# Maximum gap near the Fermi level and maximum atomic spin moment across a set of point defects in crystals that contain oxygen

This table collects calculated values for 11 point defects in crystals that contain oxygen. The properties shown are maximum gap near the Fermi level and maximum atomic spin moment, and every value comes from mBJ calculations in VASP 6.6.1. The crystal structures used here were relaxed beforehand with a different method, r2SCAN.

| crystal | crystal structure | defect | max. gap near the Fermi level (eV) | max. spin moment of an atom (μB) |
|---|---|---|---|---|
| Al2O3 | R-3c | Li-doped, cell of 40 atoms | 6.951 | 0.440 |
| ZrHfO4 | Pban | Y-doped, cell of 24 atoms | 5.028 | 0.110 |
| SnSiO4 | Pc | 6.25% N | 4.891 | 0.608 |
| ZnSiO3 | R-3 | B-doped, cell of 40 atoms | 4.870 | 0.255 |
| Al3InO6 | R3 | Al interstitial, cell of 41 atoms | 3.919 | 0.141 |
| HfTiO4 | P2_12_12 | Nb-doped, cell of 24 atoms | 3.221 | 0.549 |
| HfO2 | P2_1/c | 25% Cd | 3.072 | 0.698 |
| ZnO | rock salt | Zn vacancy, cell of 31 atoms | 2.732 | 0.174 |
| SrTiO3 | cubic perovskite | Mn-doped, cell of 40 atoms | 2.474 | 2.509 |
| MgCr2O4 | spinel | 25% Mn | 1.622 | 3.589 |
| Sr2NiMoO6 | I4/m | 8.33% N | 0.523 | 1.759 |

There is a tendency in the table: where the maximum atomic spin moment is larger, the maximum gap near the Fermi level is usually smaller. It is a tendency, not a strict law, so some crystals may not follow it. We can see an exception when we compare SnSiO4 with 6.25% N with the Zn vacancy in ZnO. SnSiO4 with 6.25% N has the larger maximum atomic spin moment (0.608 μB against 0.174 μB), and yet its maximum gap near the Fermi level of 4.891 eV is larger than the 2.732 eV of the Zn vacancy in ZnO. The maximum atomic spin moment spans a range from 0.110 μB for Y-doped ZrHfO4 up to 3.589 μB for MgCr2O4 with 25% Mn. These are the smallest and largest values in the table.